The ionisation energy and band gap of 18 single layers that contain sulfur fill the table below. None of these numbers is measured. CP2K computes them all with optB88-vdW. A prior relaxation with PBE+D3(BJ) fixes the crystal structures used here.

```
crystal     ionisation energy (eV)  band gap (eV)
BiSbTe2S                       5.3            0.9
WMo2Se4S2                      5.6            1.6
WS2                            5.9            1.9
Hf2Se3S                        5.9            0.7
W2MoS6                         6.0            1.9
WMo2S6                         6.1            1.8
TiWMoS6                        6.3            0.3
In3Se2S                        6.3            1.6
Hf3SeS5                        6.4            1.1
BiSbS3                         6.4            0.9
HfTiS4                         6.4            0.4
PtSn2Se2S4                     6.5            1.5
PtS2                           6.5            1.8
TiSn2S6                        6.7            0.6
InS                            6.7            1.8
ZrHf2S6                        6.8            1.2
ZrHfS4                         6.8            1.2
ZrHfSn2S8                      6.8            1.3
```

Among the crystals, 3 contain titanium. Their mean band gap is 0.4 eV, against 1.4 eV for all the others. Knowing the ionisation energy of a crystal here tells us little about its band gap.